## Band gap, mean nearest-neighbour distance and formation energy of crystals of space group Cm that contain oxygen

The band gap, mean nearest-neighbour distance and formation energy in this table were calculated for 16 crystals of space group Cm that contain oxygen with PBEsol. The calculations were run in VASP 6.6.1. The column for mean atomic mass needs no calculation, since it follows from the chemical formula.

| crystal | band gap (eV) | mean atomic mass (u) | mean nearest-neighbour distance (Å) | formation energy (eV/atom) |
|---|---|---|---|---|
| Ir2WMoO10 | 0.0 | 58.9 | 1.89 | -1.41 |
| Mn3TlAuO8 | 0.0 | 53.4 | 1.92 | -1.28 |
| MnInO3 | 0.0 | 43.6 | 1.96 | -1.69 |
| ReW3O12 | 0.0 | 58.1 | 1.84 | -2.06 |
| Zr2HfNbO8 | 0.0 | 48.5 | 2.04 | -3.29 |
| CdCu4O5 | 0.0 | 44.7 | 1.95 | -0.56 |
| CdSnO3 | 0.2 | 55.8 | 2.09 | -1.41 |
| CdSiO3 | 0.8 | 37.7 | 1.80 | -1.94 |
| Ta2NbVO10 | 1.2 | 47.6 | 1.86 | -2.69 |
| TaVCdO6 | 2.0 | 48.9 | 1.85 | -2.33 |
| TaInBiSbO8 | 2.1 | 62.9 | 2.01 | -1.86 |
| Ba3HfTi2O9 | 2.2 | 55.3 | 2.14 | -3.31 |
| Nb2O5 | 2.6 | 38.0 | 1.92 | -2.73 |
| SrHfNb2O8 | 2.8 | 48.3 | 1.96 | -3.03 |
| Y2VInO7 | 3.1 | 41.4 | 1.91 | -2.82 |
| LaYSc2O6 | 3.2 | 41.4 | 2.10 | -3.55 |

Taken as a whole, the table shows a tendency for the formation energy to be lower in crystals whose band gap is larger. For TaInBiSbO8 (band gap 2.1 eV, formation energy -1.86 eV/atom) and Zr2HfNbO8 (band gap 0.0 eV, formation energy -3.29 eV/atom), the tendency fails: the larger band gap belongs to TaInBiSbO8, yet its formation energy is higher. The formation energy ranges from -3.55 eV/atom for LaYSc2O6 to -0.56 eV/atom for CdCu4O5.

It is common for PBEsol to give band gaps that are smaller than measured ones. The calculations say nothing about whether all of these crystals can be made. A number of them are known only in theory.